**Mean nearest-neighbour distance and density of crystals of three elements**

For 11 crystals of three elements, the table gives mean nearest-neighbour distance and density as calculated with LAK in VASP 6.6.1. Unlike the other columns, the mean atomic mass comes from the formula, not from the calculations.

| crystal | structure | mean atomic mass (u) | mean nearest-neighbour distance (Å) | density (g/cm³) |
|---|---|---|---|---|
| Mg3ZnO4 | Cmmm | 25.29 | 2.1024 | 4.4 |
| Li5TaS5 | C2/m | 34.18 | 2.4562 | 3.0 |
| YSc2N3 | C2/m | 36.81 | 2.3040 | 4.8 |
| HfSnO4 | Cmmm | 60.20 | 2.0776 | 8.0 |
| Cr6HgGe | Pm-3 | 73.15 | 2.2134 | 9.2 |
| TaMoC2 | P4/mmm | 75.23 | 2.2201 | 11.4 |
| EuAl2In2 | Imm2 | 87.11 | 2.8759 | 5.7 |
| AlGa5Sb6 | P3m1 | 92.18 | 2.7118 | 5.0 |
| AlIn3Sb4 | Pm | 107.31 | 2.8067 | 5.0 |
| CoPtMo2 | I4/mmm | 111.48 | 2.6795 | 12.8 |
| Ba4TeSe3 | Pm-3m | 114.23 | 3.4174 | 4.8 |

Looking at the mean nearest-neighbour distance alone, the range runs from 2.0776 Å for HfSnO4 to 3.4174 Å for Ba4TeSe3. In most cases, the mean atomic mass is higher where the mean nearest-neighbour distance is larger. Li5TaS5 runs against this: its mean nearest-neighbour distance is larger than that of Cr6HgGe (2.4562 Å against 2.2134 Å), yet its mean atomic mass, 34.18 u, is lower than the 73.15 u of Cr6HgGe.